## Crystals that contain cadmium: computed mean nearest-neighbour distance and formation energy

For 8 crystals that contain cadmium, the mean nearest-neighbour distance and formation energy were computed with PBE+D3(BJ) in CP2K. The table shows them. The mean atomic masses are taken from the formulas and were not calculated.

```
crystal       structure  mean nearest-neighbour distance (Å)  mean atomic mass (u)  formation energy (eV/atom)
ZnIn4CdO8         F-43m                               2.1471                    55                      -1.474
CaCd2Sb2          P-3m1                               2.9496                   102                      -0.445
Cd3TeSe2          P-3m1                               2.8756                   104                      -0.415
Cd2Hg2Te2SeS       Pmm2                               2.6711                   124                      -0.290
CdAg2GeSe4         Aem2                               2.4849                    90                      -0.234
Cd2BiCl             R3m                               2.8380                   117                      -0.218
CdGeAs2           I-42d                               2.5065                    84                      -0.044
CdAgN          P6_3/mmc                               2.4520                    78                       0.834
```

Of the crystals in the table, CdAgN has the highest formation energy, 0.834 eV/atom, and ZnIn4CdO8 the lowest formation energy, -1.474 eV/atom. I see no clear link between the mean nearest-neighbour distance and the formation energy here.